**The elastic constant C11, Young's modulus, Poisson's ratio and elastic constant C33 of crystals of space group I-4m2**

This table brings together 8 crystals of space group I-4m2 and their elastic constant C11, Young's modulus, Poisson's ratio and elastic constant C33. The numbers come from PET-OMAD-S calculations run in UPET.

| crystal | C11 (GPa) | Young's modulus (GPa) | Poisson's ratio | C33 (GPa) |
|---|---|---|---|---|
| Al2GaAsN2 | 174 | 142.0 | 0.317 | 188 |
| TiMoC | 416 | 212.5 | 0.304 | 181 |
| Ge5C | 155 | 118.6 | 0.273 | 137 |
| GaIn4Sb5 | 72 | 51.5 | 0.295 | 60 |
| Zn5Te2SeS2 | 107 | 72.9 | 0.301 | 82 |
| AlIn2Bi2P | 74 | 51.2 | 0.308 | 62 |
| GaIn4P5 | 117 | 84.3 | 0.292 | 95 |
| GaIn4As5 | 93 | 66.1 | 0.295 | 76 |

If you sort the crystals by elastic constant C33, the elastic constant C11 generally climbs along with it, if not at every single step. Not every crystal fits, though. Al2GaAsN2 has a higher elastic constant C33 than TiMoC (188 GPa against 181 GPa), yet a lower elastic constant C11 (174 GPa against 416 GPa). The series GaIn4P5 95 GPa, GaIn4As5 76 GPa, GaIn4Sb5 60 GPa changes only one element, each time to the next one down the group, and the elastic constant C33 goes down every time.